The table lists the minimum direct gap and formation energy of 9 crystals that contain calcium, calculated with PBE+D3(BJ) in VASP 6.6.1. Unlike the other columns, the mean atomic mass is fixed by the formula alone.

| crystal | structure | minimum direct gap (eV) | formation energy (eV/atom) | mean atomic mass (u) |
|---|---|---|---|---|
| Ca4AsI5 | I4/mmm | 1.91 | -1.6933 | 87.0 |
| CaSnF4 | P4/nmm | 3.61 | -3.0423 | 39.1 |
| Ca2CdSnF8 | P4mm | 3.27 | -2.9250 | 38.6 |
| CaMgPI | R3m | 2.36 | -1.2592 | 55.6 |
| CaPbF4 | P4/nmm | 4.24 | -2.9945 | 53.9 |
| Ca2ZnCl6 | C2/m | 4.39 | -2.0599 | 39.8 |
| CaScH2N | P-6m2 | 0.61 | -0.5066 | 20.2 |
| CaGeF4 | P4/nmm | 4.21 | -2.9543 | 31.4 |
| CaCdI4 | P2/m | 2.34 | -1.3944 | 110.0 |

- Where the minimum direct gap is larger, the formation energy is mostly lower.
- An exception is Ca2ZnCl6: its minimum direct gap is larger than that of CaSnF4 (4.39 eV against 3.61 eV), yet its formation energy is higher (-2.0599 eV/atom against -3.0423 eV/atom).
- CaMgPI and Ca4AsI5 form another exception. Although the minimum direct gap of CaMgPI is larger (2.36 eV against 1.91 eV), its formation energy is higher (-1.2592 eV/atom against -1.6933 eV/atom).